This section reports density, formation energy and volume per atom of 17 crystals of space group I4/mmm, computed with PBEsol in VASP. Unlike the other columns, the mean atomic mass is obtained from the formula and not computed.

```
crystal        density (g/cm³)  formation energy (eV/atom)  mean atomic mass (u)  volume per atom (Å³)
Sr2HfSe4                 5.552                      -1.613                  95.7                28.610
Pb4As2O                  9.320                      -0.182                 142.1                25.317
Sr3Ga2S6                 3.850                      -1.394                  54.1                23.318
HgSn4S5                  6.050                      -0.380                  83.6                22.940
GeSn4S5                  5.141                      -0.405                  70.8                22.861
Ge3SeS2                  5.025                      -0.251                  60.2                19.881
AgAuSn                  11.906                      -0.133                 141.2                19.691
Ba2La2CdO6               6.279                      -2.461                  69.2                18.293
Ca2InPO2                 4.095                      -1.758                  43.0                17.435
Sr3Mn2Br2O5              5.185                      -2.343                  51.0                16.348
CaFe2As2                 6.341                      -0.605                  60.3                15.798
InBi3N4                 10.626                       0.557                  99.7                15.584
Ba4Zr2SnPbO12            7.013                      -2.727                  62.5                14.796
Co4NiSi10                5.073                      -0.576                  38.4                12.553
Ni4Ru5                  11.245                       0.117                  82.2                12.143
MgGa2O4                  5.114                      -1.449                  32.5                10.564
Co2Si                    7.798                      -0.402                  48.7                10.359
```

The density and the mean atomic mass broadly rise together: a higher density usually comes with a higher mean atomic mass. A counterexample is Co2Si against GeSn4S5: its density is higher (7.798 g/cm³ against 5.141 g/cm³), but its mean atomic mass of 48.7 u is lower than the 70.8 u of GeSn4S5. The volume per atom of GeSn4S5 is 22.861 Å³, against 10.359 Å³ for Co2Si. This outweighs the heavier atoms of GeSn4S5, so GeSn4S5 is the less dense of the two, density being mean atomic mass over volume per atom. The 3 crystals that contain strontium have a mean density of 4.862 g/cm³. For the others the mean is 7.216 g/cm³. The density ranges from 3.850 g/cm³ for Sr3Ga2S6 to 11.906 g/cm³ for AgAuSn.